Table of band gaps for crystals that contain magnesium

For 13 crystals that contain magnesium, the band gaps were calculated with PBEsol in FLEUR. The results are listed in the table below. The structures used here come from an earlier relaxation with PBE. The mean atomic mass follows from the formula of each crystal and therefore does not depend on the calculations.

| crystal | structure | mean atomic mass (u) | band gap (eV) |
|---|---|---|---|
| MgSiO3 | R32 | 20 | 4.8 |
| CaMgH4 | P2_1/m | 11 | 2.2 |
| Mg2TeS | R3m | 52 | 1.3 |
| MgSn5O6 | Cm | 59 | 1.1 |
| Mg2ZnN2 | P-3m1 | 28 | 0.6 |
| MgCd2Se2S | P-3m1 | 73 | 0.3 |
| Mg2Cd2TeS3 | P3m1 | 62 | 0.2 |
| MgSnSeS | P4/mmm | 64 | 0.0 |
| Mg2Cu4SiSn | P-6m2 | 56 | 0.0 |
| MgW | Cmmm | 104 | 0.0 |
| MgTl2As2 | R-3m | 117 | 0.0 |
| PrMg2Cd | Heusler | 75 | 0.0 |
| MgAgP | P-62m | 54 | 0.0 |

Crystals with a higher mean atomic mass tend to have a smaller band gap. Compare MgCd2Se2S (mean atomic mass 73 u, band gap 0.3 eV) with MgAgP (mean atomic mass 54 u, band gap 0.0 eV). The mean atomic mass is higher for MgCd2Se2S, but the band gap is larger, contrary to the tendency.

Such calculations leave open whether all these crystals can be made. Several of them exist only on paper.